Listed in this table are 11 crystals of space group I4/mcm, together with their band gap and mean nearest-neighbour distance. All values were calculated with LAK using VASP 6.6.1.

```
crystal,band gap (eV),mean nearest-neighbour distance (Å)
Zr2Ga,0.0,2.86
Zr2Ni,0.0,2.76
BaPbO3,0.2,2.32
CaPbO3,0.4,2.23
MgPbSe2,0.6,2.80
BaBe2N2,1.7,1.92
SrBe2N2,2.5,1.87
CaBe2N2,3.2,1.82
KHBr2,5.3,2.13
KHCl2,6.3,1.97
KHF2,7.8,1.53
```

The mean nearest-neighbour distance ranges from 1.53 Å for KHF2 to 2.86 Å for Zr2Ga. In general, a larger mean nearest-neighbour distance is accompanied by a smaller band gap, though the relation is not strict. An exception is found in MgPbSe2 and BaPbO3. The mean nearest-neighbour distance of MgPbSe2 is larger (2.80 Å against 2.32 Å), but its band gap, at 0.6 eV, is larger than that of BaPbO3, at 0.2 eV.